**Calculated Poisson's ratio, volume per atom, elastic constant C12 and elastic constant C44 of crystals of three elements**

The table below gives the calculated Poisson's ratio, volume per atom, elastic constant C12 and elastic constant C44 of 19 crystals of three elements, obtained with SevenNet-l3i5 in SevenNet.

| crystal | Poisson's ratio | volume per atom (Å³) | C12 (GPa) | C44 (GPa) |
|---|---|---|---|---|
| Sr4CaO5 (I4/m) | 0.2281 | 16.95 | 47.39 | 53.73 |
| LaAlO3 (cubic perovskite) | 0.2580 | 11.07 | 141.51 | 140.37 |
| SrZrO3 (cubic perovskite) | 0.2649 | 14.79 | 72.81 | 67.78 |
| Ga2InP3 (P6_3mc) | 0.2681 | 22.74 | 37.59 | 29.41 |
| Be3CdTe4 (P-43m) | 0.2879 | 26.23 | 34.32 | 28.39 |
| HfGeO4 (I4_1/amd) | 0.3110 | 11.82 | 77.91 | 83.86 |
| MnFePt6 (Fm-3m) | 0.3336 | 15.08 | 201.49 | 117.06 |
| NbSiC2 (R3m) | 0.3421 | 12.40 | 127.35 | 40.62 |
| CdSnAs2 (I-42d) | 0.3478 | 29.49 | 40.71 | 19.71 |
| Ru4SiGe3 (R3) | 0.3480 | 14.42 | 104.51 | 38.82 |
| TiNb2N3 (P-3m1) | 0.3558 | 10.59 | 187.22 | 113.13 |
| YAgF4 (R-3m) | 0.3699 | 15.51 | 57.99 | 9.82 |
| CuBiO2 (P4mm) | 0.3873 | 14.75 | 98.96 | 5.43 |
| CuAu5Sn6 (P-3m1) | 0.4007 | 23.10 | 62.18 | 15.99 |
| NaLiS2 (P6_3/mmc) | 0.4018 | 19.52 | 32.85 | 7.81 |
| CoPtSi (P6_3/mmc) | 0.4070 | 12.64 | 272.42 | 60.51 |
| Al4CuRh (I422) | 0.4149 | 15.18 | 125.46 | 26.62 |
| Fe2NiSn (F-43m) | 0.4416 | 13.52 | 143.58 | 45.10 |
| Ba2CuSe3 (P-6) | 0.4587 | 39.77 | 31.42 | 0.87 |

Of these crystals, LaAlO3 has the highest elastic constant C44, at 140.37 GPa, whilst Ba2CuSe3 has the lowest elastic constant C44, at 0.87 GPa. The elastic constant C44 generally runs against the volume per atom: where one is larger, the other is usually lower. The tendency does not hold for Ga2InP3 against CuBiO2: the volume per atom is larger for Ga2InP3 (22.74 Å³ against 14.75 Å³), whereas its elastic constant C44 is higher (29.41 GPa against 5.43 GPa). Likewise, MnFePt6 has a larger volume per atom than NbSiC2 (15.08 Å³ and 12.40 Å³ respectively), although the elastic constant C44 of MnFePt6, 117.06 GPa, is higher than that of NbSiC2, 40.62 GPa. Splitting the table, the 4 crystals that contain copper give a mean elastic constant C44 of 12.23 GPa, the remainder 57.07 GPa.